The following minimum direct gap, surface energy and electron affinity values were obtained from GPAW 26.7.0 calculations with LDA. The set comprised 10 films that contain carbon.

\begin{tabular}{lrrrrr}
\hline
crystal & crystal structure & film & minimum direct gap (eV) & surface energy (J/m²) & electron affinity (eV) \\
\hline
Al2CO(11-20) & P-6m2 & 3.4 Å & 2.46 & 1.4 & 3.54 \\
Si2GeC(100) & Pmn2\_1 & 6.7 Å & 0.74 & 1.4 & 4.72 \\
GeSn2C(11-20) & R3m & 5.8 Å & 0.40 & 0.5 & 4.39 \\
Y3C2Br(11-20) & P-3m1 & 7.2 Å & 0.45 & 1.6 & 2.44 \\
Si2Ge2SnC(100) & Imm2 & 3.8 Å & 1.16 & 1.0 & 4.32 \\
Si4Ge3C(010) & Cm & 3.7 Å & 0.90 & 0.9 & 4.50 \\
HfSiC2(11-20) & P3m1 & 10.0 Å & 1.34 & 1.6 & 2.73 \\
CO2(100) & P4\_12\_12 & 9.9 Å & 4.37 & 0.5 & 4.08 \\
NaCNO(11-20) & R3m & 6.9 Å & 4.64 & 0.3 & 1.91 \\
Ge3C(11-20) & P3m1 & 3.6 Å & 0.45 & 0.6 & 4.42 \\
\hline
\end{tabular}

No clear relation between the surface energy and the minimum direct gap was found in this table.